# Calculated band gaps for crystals of space group P-3m1

Using HSEsol in the unnamed plane-wave code, we computed the band gaps of 10 crystals of space group P-3m1. The table summarizes these results. We used structures relaxed previously with r2SCAN. The mean atomic mass follows from the composition. It is not an output of the calculations.

| crystal | band gap (eV) | mean atomic mass (u) |
|---|---|---|
| Zr2TiO6 | 3.46 | 36 |
| Sc2InN3 | 1.79 | 41 |
| AlInCu2O4 | 2.07 | 42 |
| CrMoP2 | 0.00 | 52 |
| Ba3Nb2MnO9 | 2.57 | 53 |
| Ba3Nb2ZnO9 | 4.30 | 54 |
| Ba3SrNb2O9 | 4.39 | 55 |
| Zn3SeS2 | 0.00 | 57 |
| Mg3Sb2 | 0.60 | 63 |
| Zr3SnPb2O9 | 3.18 | 63 |

No systematic dependence of the band gap on the mean atomic mass appears in these data. Consider CrMoP2 and Ba3Nb2MnO9. Their mean atomic masses are close (52 u and 53 u). Their band gaps are clearly different (0.00 eV and 2.57 eV).